### Data set of crystals of three elements: volume per atom and longitudinal speed of sound

This table lists the volume per atom and longitudinal speed of sound of 11 crystals of three elements. All values were calculated with PBE in CP2K. Keep in mind that PBE usually overestimates volumes slightly. The densities are therefore a little too low.

| crystal | structure | volume per atom (Å³) | longitudinal speed of sound (km/s) |
|---|---|---|---|
| TiMoN2 | Imm2 | 9.944 | 9.29 |
| LiSrH3 | cubic perovskite | 11.189 | 6.02 |
| AgWO3 | cubic perovskite | 12.009 | 5.73 |
| Al2CuRh | P2/m | 13.992 | 5.76 |
| LuTaO4 | I4_1/amd | 14.324 | 4.74 |
| YGaN2 | P3m1 | 15.240 | 5.78 |
| FeSeS | P2_12_12 | 15.393 | 6.61 |
| WSiAs | P4/nmm | 15.663 | 5.23 |
| Si4Ge5Sn | Cm | 23.513 | 5.60 |
| Si2Ge3Sn | Imm2 | 24.396 | 5.25 |
| Cd4TeS3 | P-43m | 28.643 | 3.78 |

TiMoN2 has the highest longitudinal speed of sound in the table, at 9.29 km/s. The lowest longitudinal speed of sound belongs to Cd4TeS3, at 3.78 km/s. As a rule, the volume per atom is smaller where the longitudinal speed of sound is higher. This is a tendency, not a strict law. FeSeS and AgWO3 are an example where the tendency fails: the longitudinal speed of sound of FeSeS is higher (6.61 km/s against 5.73 km/s), and still its volume per atom, 15.393 Å³, is larger than the 12.009 Å³ found for AgWO3. The same happens for Si4Ge5Sn and LuTaO4. Although Si4Ge5Sn has a higher longitudinal speed of sound (5.60 km/s, against 4.74 km/s for LuTaO4), its volume per atom is larger, at 23.513 Å³ compared with 14.324 Å³. A nearly equal longitudinal speed of sound does not mean a similar volume per atom. WSiAs has 5.23 km/s and 15.663 Å³, Si2Ge3Sn has 5.25 km/s and 24.396 Å³.